**Elastic constant C11, elastic constant C12 and volume per atom of crystals of four elements**

The elastic constant C11, elastic constant C12 and volume per atom shown here were obtained from PBEsol calculations in the unnamed plane-wave code for 11 crystals of four elements.

```
crystal,C11 (GPa),C12 (GPa),volume per atom (Å³)
AlWCN (P3m1),354.32,161.86,11.731
ScInCdO4 (R3m),210.98,138.99,13.621
NbWSi2C4 (P3m1),366.07,125.13,11.725
Ba2AlRuO6 (Fm-3m),268.48,123.40,12.091
MnCdC2O6 (R-3),200.12,97.23,10.700
Ba3ZrHf2O9 (P4/mmm),336.39,82.59,14.452
ZnGa2SiAs4 (I-42m),113.20,50.82,21.965
GaIn5SbP5 (P3m1),103.24,43.59,25.902
KMg2InS4 (I-42m),91.89,42.59,24.574
Ba2CdSe2F2 (P-4m2),93.50,25.23,24.214
K3NaSe2O8 (P-3m1),55.87,21.09,15.905
```

When the crystals were compared, those with a higher elastic constant C11 mostly also had a higher elastic constant C12. Ba3ZrHf2O9 and ScInCdO4 went against this. With 336.39 GPa, Ba3ZrHf2O9 had a higher elastic constant C11 than ScInCdO4, which had 210.98 GPa. Even so, the elastic constant C12 of Ba3ZrHf2O9, 82.59 GPa, was lower than that of ScInCdO4, 138.99 GPa. Of all the crystals in the table, AlWCN had the highest elastic constant C12 (161.86 GPa), and K3NaSe2O8 had the lowest elastic constant C12 (21.09 GPa). For the 3 crystals that contain carbon, the mean elastic constant C12 came to 128.07 GPa, compared with 66.04 GPa for all the others.